# Results for crystals that contain hafnium: densities of states near the Fermi level

Calculated densities of states near the Fermi level are given for 11 crystals that contain hafnium. The calculations used PBE and were run in VASP. Geometry relaxation had been carried out with LDA and was not repeated here. The column of mean atomic mass is included for reference and is determined by composition alone.

| crystal | DOS within 0.2 eV of the Fermi level (states/eV per atom) | mean atomic mass (u) |
|---|---|---|
| HfSi (Pnma) | 0.2 | 103.29 |
| ZrHfAl (Ima2) | 1.0 | 98.90 |
| HfWCN (Pmn2_1) | 0.6 | 97.09 |
| ZrHfAs3Se (P4mm) | 0.2 | 95.58 |
| HfC (rock salt) | 0.1 | 95.25 |
| ZrHfSiGe (Pmm2) | 0.4 | 92.61 |
| ZrHf2C3 (Immm) | 0.1 | 80.71 |
| Zr2Hf3N5 (R-3m) | 0.3 | 78.80 |
| ZrHfN2 (P-6m2) | 0.3 | 74.43 |
| Sr2LaHfO6 (Fm-3m) | 0.6 | 58.86 |
| HfTi3Si4 (Pmmm) | 0.5 | 54.30 |

HfWCN and HfC have nearly the same mean atomic mass (97.09 u and 95.25 u) but clearly different densities of states near the Fermi level (0.6 states/eV per atom and 0.1 states/eV per atom). In these data the mean atomic mass is not a useful indicator of the density of states near the Fermi level.